Below are the lattice parameter a, Fermi velocity, density and density of states near the Fermi level of 7 crystals with the bcc structure, each obtained from a rev-vdW-DF2 calculation in VASP 6.6.1.

```
crystal,a (Å),mean Fermi velocity (×10⁵ m/s),density (g/cm³),DOS within 0.2 eV of the Fermi level (states/eV per atom)
W,3.16,8.25,19.302,0.46
Ag,3.26,13.81,10.344,0.28
Cu,2.87,10.96,8.972,0.31
Nb,3.30,5.52,8.572,1.54
Mn,2.77,2.79,8.567,2.05
Cr,2.82,5.31,7.692,0.71
Rb,5.55,7.23,1.657,0.90
```

Of all entries, Ag shows the highest Fermi velocity (13.81 ×10⁵ m/s) and Mn the lowest Fermi velocity (2.79 ×10⁵ m/s). A higher density of states near the Fermi level mostly goes with a lower Fermi velocity in this table. Nb runs against this: its density of states near the Fermi level is higher than that of Cr (1.54 states/eV per atom against 0.71 states/eV per atom), yet its Fermi velocity is higher (5.52 ×10⁵ m/s against 5.31 ×10⁵ m/s).